### Films with (11-20) faces that contain oxygen compared by ionisation energy, surface energy and electron affinity

Below are 11 films with (11-20) faces that contain oxygen with their ionisation energy, surface energy and electron affinity. The values come from PBEsol calculations in CP2K.

```json
[
  {"crystal": "LaLuO3(11-20)", "crystal structure": "P3m1", "film": "5.6 Å", "ionisation energy (eV)": 3.9, "surface energy (J/m²)": 1.3, "electron affinity (eV)": 1.32},
  {"crystal": "CsInO2(11-20)", "crystal structure": "P6_3/mmc", "film": "3.4 Å", "ionisation energy (eV)": 4.4, "surface energy (J/m²)": 0.2, "electron affinity (eV)": 2.06},
  {"crystal": "LaAlO3(11-20)", "crystal structure": "R-3c", "film": "5.4 Å", "ionisation energy (eV)": 5.9, "surface energy (J/m²)": 1.3, "electron affinity (eV)": 2.14},
  {"crystal": "ScZnAlO4(11-20)", "crystal structure": "R3m", "film": "8.1 Å", "ionisation energy (eV)": 5.0, "surface energy (J/m²)": 0.6, "electron affinity (eV)": 2.53},
  {"crystal": "MgO2(11-20)", "crystal structure": "R-3m", "film": "4.8 Å", "ionisation energy (eV)": 4.3, "surface energy (J/m²)": 1.7, "electron affinity (eV)": 2.57},
  {"crystal": "YCuSO(11-20)", "crystal structure": "R3m", "film": "9.5 Å", "ionisation energy (eV)": 4.2, "surface energy (J/m²)": 1.0, "electron affinity (eV)": 2.57},
  {"crystal": "MgAlInO4(11-20)", "crystal structure": "R3m", "film": "8.2 Å", "ionisation energy (eV)": 5.7, "surface energy (J/m²)": 1.3, "electron affinity (eV)": 3.92},
  {"crystal": "LiNbO3(11-20)", "crystal structure": "R3c", "film": "10.3 Å", "ionisation energy (eV)": 7.1, "surface energy (J/m²)": 1.1, "electron affinity (eV)": 3.97},
  {"crystal": "MgGeO3(11-20)", "crystal structure": "R-3", "film": "7.4 Å", "ionisation energy (eV)": 7.3, "surface energy (J/m²)": 1.5, "electron affinity (eV)": 4.73},
  {"crystal": "Li2TaSbO6(11-20)", "crystal structure": "R-3", "film": "10.3 Å", "ionisation energy (eV)": 7.1, "surface energy (J/m²)": 1.4, "electron affinity (eV)": 4.81},
  {"crystal": "ZnCdO2(11-20)", "crystal structure": "P3m1", "film": "6.8 Å", "ionisation energy (eV)": 5.9, "surface energy (J/m²)": 0.8, "electron affinity (eV)": 5.00}
]
```

At 5.00 eV, the electron affinity of ZnCdO2(11-20) is the largest in the table. That of LaLuO3(11-20), 1.32 eV, is the smallest. Where the electron affinity is larger, the ionisation energy is mostly higher too. The tendency does not hold for MgO2(11-20) and LaAlO3(11-20). Although MgO2(11-20) has the larger electron affinity of the two (2.57 eV, 2.14 eV), its ionisation energy of 4.3 eV is lower than the 5.9 eV of LaAlO3(11-20). Compare MgAlInO4(11-20) and LiNbO3(11-20): the electron affinity is 3.92 eV and 3.97 eV, practically the same, but the ionisation energy is 5.7 eV and 7.1 eV.